Calculations with r2SCAN in GPAW 26.7.0 gave band gaps for 7 crystals of space group R-3m. The results are listed below. Before these calculations, the structures had been relaxed with rev-vdW-DF2. Unlike the other values, the mean atomic mass is fixed by the formula.

| crystal | mean atomic mass (u) | band gap (eV) |
|---|---|---|
| HgCl2 | 90.50 | 2.496 |
| NiCl2 | 43.20 | 2.200 |
| ZnCl2 | 45.43 | 4.867 |
| PtTe | 161.34 | 0.000 |
| CaCl2 | 36.99 | 5.741 |
| SnTe | 123.16 | 0.000 |
| CdCl2 | 61.10 | 4.034 |

Sorted by band gap, the crystals show a mostly falling mean atomic mass. A crystal with a larger band gap usually has a lower mean atomic mass. CdCl2 does not follow this. Its band gap is larger than that of NiCl2, 4.034 eV against 2.200 eV. Yet its mean atomic mass is higher: 61.10 u against 43.20 u. In the series ZnCl2 4.867 eV, CdCl2 4.034 eV, HgCl2 2.496 eV, one element changes down its group. The band gap falls at every step.